# Elastic constant C12 and mean nearest-neighbour distance of crystals that contain zirconium

The 8 crystals that contain zirconium in the table are listed with their elastic constant C12 and mean nearest-neighbour distance. These were obtained from calculations with PBE in CP2K.

| crystal | structure | C12 (GPa) | mean nearest-neighbour distance (Å) |
|---|---|---|---|
| ZrHfO4 | P-4m2 | 222.84 | 2.07 |
| ZrIr3 | Cu3Au type | 206.07 | 2.81 |
| ZrRu | CsCl type | 110.56 | 2.84 |
| ZrCdN2 | R-3m | 105.75 | 2.31 |
| ZrO2 | fluorite | 92.82 | 2.22 |
| ScZr3 | Cu3Au type | 67.41 | 3.20 |
| ZrHfS4 | I-4m2 | 38.46 | 2.52 |
| ZrGe | rock salt | 35.11 | 2.75 |

In this table, the mean nearest-neighbour distance and the elastic constant C12 show no clear relation. In the table, ZrHfO4 has the highest elastic constant C12, at 222.84 GPa, and ZrGe has the lowest elastic constant C12, at 35.11 GPa.